The table below gives the density of states near the Fermi level and work function for 16 films that contain tin, all of them calculated with PBE in VASP.

| crystal | crystal structure | film | DOS within 0.2 eV of the Fermi level (states/eV per atom) | work function (eV) |
|---|---|---|---|---|
| SiSn(100) | Pmma | 8.6 Å, H-capped | 0.04 | 4.1 |
| Ti3Sn3S2O10(010) | – | 10 Å, S at the surface | 0.13 | 5.7 |
| Ti3Sn3Se2O10(010) | – | 10 Å, Se at the surface | 0.15 | 5.5 |
| Si4SnC(11-20) | – | 7 Å, Sn at the surface | 0.22 | 4.3 |
| InPd6Sn2Sb3(100) | – | 8 Å, Sn at the surface | 0.40 | 4.4 |
| GeSn3C2(11-20) | P3m1 | 5.7 Å | 0.41 | 4.2 |
| PdSn(100) | Pnma | 9.3 Å | 0.42 | 4.3 |
| AuPdSn2(10-10) | P-3m1 | 14.7 Å | 0.43 | 4.2 |
| AuSn4(001) | – | 10 Å, Sn at the surface | 0.46 | 4.3 |
| Ni2Cu2Ag2AuSn(110) | – | 9 Å, Au at the surface | 0.48 | 4.6 |
| Y2AlGe2Sn(100) | – | 10 Å, Y at the surface | 0.50 | 3.1 |
| AuSn2Pb2(100) | Aea2 | 6.9 Å | 0.54 | 3.8 |
| SnSb(100) | P4/mmm | 9.3 Å | 0.56 | 4.1 |
| GaSn(10-10) | NiAs type | 3.8 Å | 0.64 | 4.1 |
| NbSn2(010) | Fddd | 9.9 Å | 0.68 | 3.9 |
| CaZrCu2Sn2(11-20) | R3m | 6.7 Å | 0.80 | 3.9 |

I find the largest work function for Ti3Sn3S2O10(010) (5.7 eV) and the smallest work function for Y2AlGe2Sn(100) (3.1 eV). On the whole, the work function falls as the density of states near the Fermi level rises: where the density of states near the Fermi level is higher, the work function is mostly smaller. An exception is Ni2Cu2Ag2AuSn(110): its density of states near the Fermi level of 0.48 states/eV per atom is higher than that of SiSn(100) (0.04 states/eV per atom), but its work function is larger, 4.6 eV compared with 4.1 eV.